The rows hold 7 crystals of four elements. Their maximum atomic spin moments are calculated values, obtained with rVV10+U in VASP 6.6.1. The structures were relaxed beforehand with PBE. The mean atomic mass is not a calculated result. It follows from the formula.

```
crystal           mean atomic mass (u)  max. spin moment of an atom (μB)
TiNbV2O8 (Pm)                     30.9                             1.464
Cr2BiPO6 (R3)                     44.0                             2.945
Cr2BiAsO6 (R3)                    48.4                             2.970
YCr2BiO6 (R3)                     49.8                             2.982
Cr2InBiO6 (R3)                    52.4                             2.990
Cr2BiSbO6 (R3)                    53.1                             3.006
TiFeBi2O6 (Amm2)                  61.8                             3.748
```

Sorted by mean atomic mass, the crystals fall in exactly the same order as sorted by maximum atomic spin moment.